Calculations with PET-OMat-S+D3(BJ) in UPET give the distance to the site's neighbours and change in volume per atom of the 9 lanthanum-doped crystals shown in the table.

```
crystal	crystal structure	defect	mean distance to neighbours (Å)	change in volume (%)
BaSr3F8	Pm-3m	La-doped, cell of 24 atoms	2.488	1.424
Hf3TiO8	I-42m	La-doped, cell of 24 atoms	2.362	6.027
BaCuSi2P3	P2_1/m	La-doped, cell of 42 atoms	3.197	-2.610
Sr2ZrHfO6	I4/m	La-doped, cell of 30 atoms	2.672	-0.118
BaSnO3	cubic perovskite	La-doped, cell of 40 atoms	2.825	-0.422
BaSnS2	P2_1/c	La-doped, cell of 32 atoms	2.958	-2.287
SrH2	Pnma	La-doped, cell of 24 atoms	2.469	-0.226
HfTi2VO8	P2	La-doped, cell of 48 atoms	2.361	2.268
ZrHfSe4	P-3m1	La-doped, cell of 24 atoms	2.884	3.653
```

As a rule, though not without exception, a crystal with a larger distance to the site's neighbours has a smaller change in volume per atom. An exception: La-doped ZrHfSe4 has a larger distance to the site's neighbours than La-doped SrH2 (2.884 Å and 2.469 Å), but the change in volume per atom of La-doped ZrHfSe4, 3.653 %, is larger than that of La-doped SrH2, −0.226 %. Averaged over the 4 crystals that contain hafnium, the change in volume per atom is 2.958 %, compared with −0.824 % for the remaining crystals. The largest change in volume per atom in the table belongs to La-doped Hf3TiO8, with 6.027 %. The smallest belongs to La-doped BaCuSi2P3, with −2.610 %. Compare La-doped Hf3TiO8 and La-doped HfTi2VO8. Their distances to the site's neighbours are close (2.362 Å and 2.361 Å), while their changes in volume per atom are not (6.027 % and 2.268 %).